# Table: change in volume per atom and substitution energy for point defects in crystals that contain tellurium

Here we collect 12 point defects in crystals that contain tellurium and their change in volume per atom and substitution energy. Every value was calculated with SevenNet-0+D3(BJ), using SevenNet 0.13.0.

\begin{tabular}{lrrrr}
\hline
crystal & crystal structure & defect & change in volume (\%) & substitution energy (eV) \\
\hline
GaIn3TeSe3 & P3m1 & Br-doped, cell of 32 atoms & 0.3 & -0.4 \\
SbTe & P-3m1 & Sn-doped, cell of 48 atoms & 0.0 & -0.3 \\
Hf4TeSe6S & Pm & Br-doped, cell of 24 atoms & 0.7 & -0.3 \\
Bi3SbTe5Se & P1 & Sn-doped, cell of 30 atoms & -0.7 & -0.1 \\
CrSiTe3 & R-3 & Ge-doped, cell of 30 atoms & -0.2 & 0.1 \\
As2Te3 & R-3m & S-doped, cell of 35 atoms & -0.3 & 0.4 \\
Ga4TeSeS2 & P3m1 & Sb-doped, cell of 32 atoms & -0.9 & 0.8 \\
Sb4Te5Se & R3m & P-doped, cell of 40 atoms & -0.8 & 0.9 \\
Bi2Te2S & R-3m & Si-doped, cell of 35 atoms & -1.4 & 0.9 \\
BaCd2TeC & P3m1 & Sb-doped, cell of 30 atoms & -0.1 & 1.1 \\
Ga2TeSe & P3m1 & Sb-doped, cell of 48 atoms & 1.1 & 1.1 \\
WMoTe2SeS & Cm & Sn-doped, cell of 24 atoms & 2.0 & 1.5 \\
\hline
\end{tabular}

Of all crystals in the table, Sn-doped WMoTe2SeS has the largest change in volume per atom (2.0 %) and Si-doped Bi2Te2S the smallest change in volume per atom (-1.4 %). We see no clear connection between the change in volume per atom and the substitution energy here. For the defect energies, atoms are exchanged with the pure elements, and the defects carry no charge.